We ran mBJ calculations in VASP 6.6.1 for 10 crystals of space group Cm, and the table gives their band gaps. Before these calculations, the structures were relaxed with PBE. The mean atomic mass is not a result of the calculations. It follows directly from the formula.

```
crystal	band gap (eV)	mean atomic mass (u)
Ge2Sb2Te5	0.000	114
Ge2Sb2S5	0.652	61
Sc4AlInN6	1.728	34
Al2Ga4As3P3	1.841	54
K2Na3Ag3Se4	2.271	66
Zn5Cd3Se3S5	2.535	66
TiSiN2O	2.968	24
Al4GaInN6	3.078	31
GaAlN2	3.890	31
ZnBeO2	4.392	27
```

For the band gap, the two ends of the table are Ge2Sb2Te5 at 0.000 eV and ZnBeO2 at 4.392 eV. The band gap and the mean atomic mass tend to move in opposite directions: a larger band gap usually comes with a lower mean atomic mass. Zn5Cd3Se3S5 and Sc4AlInN6 go against this. The band gap is 2.535 eV for Zn5Cd3Se3S5 and 1.728 eV for Sc4AlInN6, while the mean atomic mass is 66 u for Zn5Cd3Se3S5 and 34 u for Sc4AlInN6, so Zn5Cd3Se3S5 has the higher mean atomic mass despite its larger band gap.